### Crystals of space group P-4m2 that contain arsenic: calculated Young's modulus, bulk modulus and Poisson's ratio

For 8 crystals of space group P-4m2 that contain arsenic, the Young's modulus, bulk modulus and Poisson's ratio given below were obtained from PET-OMAD-S calculations performed with UPET 0.3.1.

| crystal | Young's modulus (GPa) | bulk modulus (GPa) | Poisson's ratio |
|---|---|---|---|
| Al3InAs2N2 | 104.7 | 108.4 | 0.34 |
| GaIn3As2N2 | 79.8 | 85.5 | 0.34 |
| GaInAs2 | 75.0 | 57.9 | 0.28 |
| In2AsP | 73.0 | 59.0 | 0.29 |
| Li2Mg2BiAs | 65.8 | 37.8 | 0.21 |
| In6SbAs2P3 | 65.5 | 55.1 | 0.30 |
| Na2MgZnAs2 | 54.0 | 36.3 | 0.25 |
| LiIn3As2Se2 | 47.6 | 40.3 | 0.30 |

For most of the crystals, a higher Poisson's ratio goes together with a higher bulk modulus. Not all crystals follow this pattern. The Poisson's ratio is higher for LiIn3As2Se2 (0.30) than for GaInAs2 (0.28), whereas the bulk modulus of LiIn3As2Se2 (40.3 GPa) is lower than that of GaInAs2 (57.9 GPa).